### Calculated band gaps for crystals that contain arsenic

Below you will find 11 crystals that contain arsenic. Their band gaps were calculated with mBJ, and VASP was the program used. Before these calculations, the crystal structures had been relaxed with r2SCAN. Keep in mind that the mean atomic mass needs no calculation of this kind, since the formula already fixes it. These results do not tell us which of the crystals can be made. Some of them have only ever existed on paper.

```
crystal,mean atomic mass (u),band gap (eV)
AlIn3Sb2As2 (C2),95.6,0.78
Ba3AsN (Pm-3m),100.2,0.65
AlGa3SbAs3 (Amm2),72.8,0.71
GaInAs2 (Aem2),83.6,0.91
Al4AsP3 (R3m),34.5,2.07
In3SbAsP (Pm),95.4,0.22
CsCdAs3O6 (R3),51.5,4.13
ZnGeAsP (P-4),61.0,1.64
Ba6AsPN2 (Fm-3m),95.8,0.68
AlAsS4 (I-4),38.4,2.54
AlGa3Sb3As (Amm2),84.5,0.30
```

A quick scan shows that the band gap ranges from 0.22 eV for In3SbAsP up to 4.13 eV for CsCdAs3O6. As a general pattern, the mean atomic mass tends to be lower where the band gap is larger. Some crystals may not follow it. Looking closely, AlIn3Sb2As2 and AlGa3Sb3As do not fit the pattern. The band gap is 0.78 eV for AlIn3Sb2As2 and 0.30 eV for AlGa3Sb3As, while the mean atomic mass is 95.6 u for AlIn3Sb2As2 and 84.5 u for AlGa3Sb3As, so the mean atomic mass of AlIn3Sb2As2 is higher.